Here we have 16 films that contain oxygen, and for each of them the ionisation energy, electron affinity and surface energy as calculated with LDA. The calculations were run in VASP 6.6.1.

```
crystal	crystal structure	film	ionisation energy (eV)	electron affinity (eV)	surface energy (J/m²)
CdO(10-10)	wurtzite	15.5 Å	5.9	5.772	0.983
V2O5(010)	Pmmn	5.8 Å	6.6	5.545	0.848
Al2GaInO6(10-10)	P-3m1	5.4 Å	6.6	4.797	1.210
LiNbO3(11-20)	R3c	7.6 Å	7.4	4.777	1.476
LiAsO3(11-20)	R-3	9.6 Å	7.7	4.765	1.322
InCuO2(11-20)	P6_3/mmc	6.6 Å	5.0	4.609	1.062
WPbO4(001)	I4_1/a	11.6 Å	7.1	4.530	0.399
HfWO4(001)	P2_1/c	7.7 Å	4.4	4.250	1.569
ScInO3(10-11)	R-3	13.2 Å	6.4	4.025	1.898
MgZnO2(11-20)	R-3m	5.9 Å	5.1	4.022	2.056
HfO2(110)	rutile	6.8 Å	7.8	3.939	1.114
MgSiO3(11-20)	R-3	7.1 Å	6.9	3.383	1.802
LaNdO3(11-20)	P3m1	3.8 Å	2.6	2.489	1.088
Na2SO4(010)	Fddd	11.9 Å	6.8	2.219	0.542
RbLiO(11-20)	P6_3/mmc	5.1 Å	3.0	1.762	0.542
CsKO(110)	half-Heusler	11.7 Å	2.5	1.387	0.249
```

The surface energy spans from 0.249 J/m² for CsKO(110) up to 2.056 J/m² for MgZnO2(11-20). In this set, the surface energy does not follow the ionisation energy in any recognisable way. MgSiO3(11-20) and Na2SO4(010) have nearly the same ionisation energy, 6.9 eV and 6.8 eV, yet their surface energies differ clearly: 1.802 J/m² against 0.542 J/m².